Below are r2SCAN results for 13 point defects in crystals that contain bismuth. The calculations were run in VASP and give the distance to the site's neighbours and density of states near the Fermi level of each crystal.

```
crystal	crystal structure	defect	mean distance to neighbours (Å)	DOS within 0.4 eV of the Fermi level (states/eV per atom)
GaIn2BiP2	P3m1	Ge-doped, cell of 24 atoms	2.49	0.103
In5Bi2P3	I-4m2	20% Si	2.55	0.106
La2BiO2	I4/mmm	25% Lu	2.20	0.146
In3Bi3S8	R-3m	Pb-doped, cell of 28 atoms	2.96	0.194
TaBiSN2	P-6m2	25% Pb	2.40	0.219
In2BiAs	–	11.1% Se, sheet	2.84	0.230
LuBi	rock salt	25% Hf	3.06	0.295
PtBi	NiAs type	25% Sn	2.83	0.420
Ba2Bi	I4/mmm	10% Sn	3.70	0.449
PdBi	NiAs type	25% Sb	2.80	0.454
GaInBi2	R-3m	Cd-doped, cell of 28 atoms	3.10	0.538
Nb6BiSb	Pm-3	Si-doped, cell of 32 atoms	2.88	0.711
La4Bi3	I-43d	8.33% Mg	3.47	0.987
```

Of all crystals listed, La4Bi3 with 8.33% Mg has the highest density of states near the Fermi level (0.987 states/eV per atom). Ge-doped GaIn2BiP2 has the lowest density of states near the Fermi level (0.103 states/eV per atom). Sorting by density of states near the Fermi level roughly sorts the crystals by distance to the site's neighbours as well. Where the density of states near the Fermi level is higher, the distance to the site's neighbours is usually larger. An example against the trend is PdBi with 25% Sb. Its density of states near the Fermi level of 0.454 states/eV per atom exceeds the 0.194 states/eV per atom of Pb-doped In3Bi3S8. Its distance to the site's neighbours of 2.80 Å is nonetheless smaller than that of Pb-doped In3Bi3S8, which is 2.96 Å. Ba2Bi with 10% Sn and PdBi with 25% Sb are almost equal in density of states near the Fermi level. They are far apart in distance to the site's neighbours: 3.70 Å against 2.80 Å. Their values of density of states near the Fermi level are 0.449 states/eV per atom and 0.454 states/eV per atom.